Calculated change in volume per atom and distance to the site's neighbours for point defects in crystals that contain nitrogen

Change in volume per atom and distance to the site's neighbours of 10 point defects in crystals that contain nitrogen, from PET-OMat-S calculations in UPET.

| crystal | crystal structure | defect | change in volume (%) | mean distance to neighbours (Å) |
|---|---|---|---|---|
| WMoN2 | Pmm2 | 25% S | 10.277 | 2.3492 |
| TaWMoN3 | P3m1 | Cl-doped, cell of 24 atoms | 5.907 | 2.4795 |
| ZnGaNO | Pca2_1 | As-doped, cell of 32 atoms | 4.806 | 2.3209 |
| Ti4AlN3 | P6_3/mmc | 25% In | 1.267 | 3.0050 |
| ScN | rock salt | 25% Zr | 0.972 | 2.2663 |
| TaW2Mo2N5 | P-6m2 | 20% C | 0.363 | 2.1904 |
| ZrTi2N3 | I4/mmm | Mn-doped, cell of 30 atoms | 0.328 | 2.2464 |
| Hf2TiNbN4 | P2/m | Zr-doped, cell of 32 atoms | 0.234 | 2.2325 |
| HfN | rock salt | Ni-doped, cell of 32 atoms | 0.138 | 2.3127 |
| GaInN2 | P3m1 | Sc-doped, cell of 36 atoms | −0.567 | 2.0835 |

Distance to the site's neighbours and change in volume per atom tend to rise together in this table. Ni-doped HfN and TaW2Mo2N5 with 20% C go against this. Ni-doped HfN has the larger distance to the site's neighbours (2.3127 Å against 2.1904 Å) but a smaller change in volume per atom (0.138 % against 0.363 %). WMoN2 with 25% S and Ni-doped HfN have nearly the same distance to the site's neighbours (2.3492 Å, 2.3127 Å) but clearly different change in volume per atom (10.277 %, 0.138 %).